The table gives minimum direct gaps for 6 crystals that contain indium, calculated with TASK in GPAW 26.7.0. Before these calculations, each structure was relaxed using PBE+D3(BJ). Unlike the other columns, mean atomic mass follows from the formula alone.

| crystal | structure | mean atomic mass (u) | minimum direct gap (eV) |
|---|---|---|---|
| LiInPCl | R3m | 47 | 2.550 |
| Ga3InTe4 | P3m1 | 104 | 1.214 |
| InTe | R3m | 121 | 1.122 |
| InSe | R3m | 97 | 1.350 |
| AlInS3 | Cm | 48 | 2.984 |
| InS | R3m | 73 | 1.842 |

A larger minimum direct gap tends to go with a lower mean atomic mass, though not in every case. AlInS3 goes against this. Its minimum direct gap is larger than that of LiInPCl (2.984 eV against 2.550 eV), yet its mean atomic mass is higher (48 u against 47 u). The minimum direct gap decreases step by step in InS 1.842 eV, InSe 1.350 eV, InTe 1.122 eV, a series in which one element descends one group.